### Band gap, volume per atom and density computed for a set of crystals of space group Cc

Below are the band gap, volume per atom and density of 8 crystals of space group Cc. They were calculated with VASP, using PBE.

| crystal | band gap (eV) | volume per atom (Å³) | density (g/cm³) |
|---|---|---|---|
| YMg2NbO6 | 3.48 | 13.34 | 4.063 |
| ZrSiN2O | 3.34 | 15.65 | 3.465 |
| BiSbTe3 | 0.25 | 35.72 | 6.634 |
| AlIn3As4 | 0.00 | 27.96 | 4.982 |
| ScAl2N3 | 2.94 | 11.67 | 3.344 |
| Hf3MoN2 | 0.00 | 14.43 | 12.646 |
| Si2PbN4 | 0.74 | 12.10 | 6.260 |
| GaInTe3 | 0.76 | 35.32 | 5.334 |

Hf3MoN2 had the highest density in the table (12.646 g/cm³), and ScAl2N3 had the lowest density (3.344 g/cm³). A larger band gap generally went together with a lower density. YMg2NbO6 and ScAl2N3 did not follow this tendency. YMg2NbO6 had the larger band gap of the two (3.48 eV against 2.94 eV), but its density of 4.063 g/cm³ was higher than the 3.344 g/cm³ of ScAl2N3. Another exception was found for Si2PbN4 and AlIn3As4. The band gap of Si2PbN4, 0.74 eV, was larger than that of AlIn3As4, 0.00 eV, but the density of Si2PbN4, 6.260 g/cm³, was higher than that of AlIn3As4, 4.982 g/cm³.

The band gaps here were calculated with PBE, which usually gives smaller values than measurement.